**Computed Fermi velocity and density of states near the Fermi level for crystals of three elements**

For 6 crystals of three elements I have computed the Fermi velocity and density of states near the Fermi level with PBE+U, using VASP. The results are collected in the table below. The geometries come from an earlier relaxation with PBE. The column of mean atomic masses stands apart from the others: its values follow from the composition alone.

| crystal | mean Fermi velocity (×10⁵ m/s) | mean atomic mass (u) | DOS within 0.2 eV of the Fermi level (states/eV per atom) |
|---|---|---|---|
| LuYIn2 (Heusler) | 4.427 | 123 | 0.609 |
| VAuO2 (R-3m) | 3.579 | 70 | 0.423 |
| AuSbO2 (R-3m) | 3.511 | 88 | 0.573 |
| InCuO2 (P3m1) | 1.917 | 53 | 0.336 |
| GaCuO2 (P3m1) | 1.761 | 41 | 0.245 |
| SmLuIn2 (Heusler) | 1.626 | 139 | 2.334 |

Of the crystals in the table, SmLuIn2 has the highest density of states near the Fermi level, 2.334 states/eV per atom, and GaCuO2 the lowest, 0.245 states/eV per atom. If I sort the crystals by mean atomic mass, they stand in exactly the same order as when sorted by density of states near the Fermi level, without a single exception.